**Electron affinity, minimum direct gap and ionisation energy of films with (110) faces**

Here 15 films with (110) faces are set side by side by their electron affinity, minimum direct gap and ionisation energy. Every value was computed with revPBE using GPAW. The crystal structures used here had previously been brought to equilibrium with PBE.

| crystal | crystal structure | film | electron affinity (eV) | minimum direct gap (eV) | ionisation energy (eV) |
|---|---|---|---|---|---|
| SrCO3(110) | Pnma | 11.2 Å | 1.966 | 3.5 | 5.441 |
| SiO2(110) | C222_1 | 4.4 Å | 2.046 | 5.9 | 7.936 |
| CuBr(110) | zinc blende | 6.1 Å | 2.857 | 1.7 | 4.606 |
| GaCuS2(110) | I-42d | 3.8 Å | 3.481 | 2.2 | 5.656 |
| GaP(110) | zinc blende | 3.9 Å | 3.575 | 2.1 | 5.567 |
| AlCuTe2(110) | I-42d | 8.6 Å | 3.663 | 1.3 | 4.678 |
| SiGeSn2(110) | C2/m | 12.2 Å, H-capped | 3.689 | 0.9 | 4.568 |
| GaSb(110) | zinc blende | 4.4 Å | 3.788 | 1.3 | 4.778 |
| CdTe(110) | zinc blende | 11.7 Å | 3.799 | 1.4 | 5.186 |
| TiPtSi(110) | half-Heusler | 10.4 Å | 3.899 | 0.2 | 4.059 |
| PbTe(110) | rock salt | 11.6 Å | 4.117 | 0.6 | 4.503 |
| CuInS2(110) | I-42d | 7.9 Å | 4.292 | 0.7 | 4.992 |
| Ga2SbP(110) | – | 9 Å, P at the surface | 4.320 | 0.6 | 4.739 |
| CdSe(110) | zinc blende | 13.2 Å | 4.429 | 1.2 | 5.626 |
| InAgS2(110) | I-42d | 8.4 Å | 4.511 | 1.2 | 5.749 |

The minimum direct gap spans a range from 0.2 eV for TiPtSi(110) up to 5.9 eV for SiO2(110). The electron affinity and the minimum direct gap tend to pull in opposite directions: where the electron affinity is larger, the minimum direct gap is usually smaller. The trend does not always hold. InAgS2(110) has a larger electron affinity than TiPtSi(110) (4.511 eV against 3.899 eV), yet its minimum direct gap is larger: 1.2 eV compared with 0.2 eV. Likewise, the electron affinity of CdSe(110) is larger than that of PbTe(110), 4.429 eV against 4.117 eV, and still its minimum direct gap is larger, with 1.2 eV for CdSe(110) compared with 0.6 eV for PbTe(110).